The following table covers 16 films with (100) faces that contain oxygen and gives their mean nearest-neighbour distance, ionisation energy and electron affinity as calculated with PBEsol in Quantum ESPRESSO.

```
crystal,crystal structure,film,mean nearest-neighbour distance (Å),ionisation energy (eV),electron affinity (eV)
Li2CdSiO4(100),C2/m,9.6 Å,1.881,3.0,0.98
BaSrTiO4(100),I4mm,3.9 Å,2.065,4.1,1.19
Mg3Zn2O5(100),C2/m,17.3 Å,2.035,4.2,3.91
BaCO3(100),C2/m,6.7 Å,1.553,5.4,1.48
LaClO(100),P4/nmm,8.1 Å,2.523,5.8,1.51
ZrSiO4(100),I-4m2,7.4 Å,1.798,5.8,2.64
Ta3P3S2O13(100),–,"10 Å, S at the surface",1.685,6.2,4.80
SrCaTi2O6(100),I-42m,10.8 Å,1.974,6.3,3.69
Sc2O3(100),C2/m,16.9 Å,2.031,6.6,2.80
GaInO3(100),C2/m,19.0 Å,1.905,6.7,4.97
AlGaO3(100),C2/m,17.5 Å,1.847,6.8,3.69
ZrO2(100),C2/m,12.6 Å,1.996,7.2,2.88
ZrTiO4(100),I-4m2,3.9 Å,1.894,7.2,3.56
TiO2(100),Pbcn,6.8 Å,1.834,7.8,5.26
GeSnO4(100),P-42_1m,6.9 Å,1.890,8.0,6.20
GeO2(100),–,"11 Å, O at the surface",1.858,8.3,6.26
```

The electron affinity ranges from 0.98 eV for Li2CdSiO4(100) up to 6.26 eV for GeO2(100). In general, where the electron affinity is larger, the ionisation energy is higher too. The trend fails for Mg3Zn2O5(100) against Sc2O3(100): Mg3Zn2O5(100) leads in electron affinity (3.91 eV against 2.80 eV), but its ionisation energy is lower (4.2 eV against 6.6 eV). The tendency also fails for Ta3P3S2O13(100) relative to ZrO2(100). The electron affinity of Ta3P3S2O13(100) is larger, at 4.80 eV against 2.88 eV, but its ionisation energy is lower, at 6.2 eV against 7.2 eV.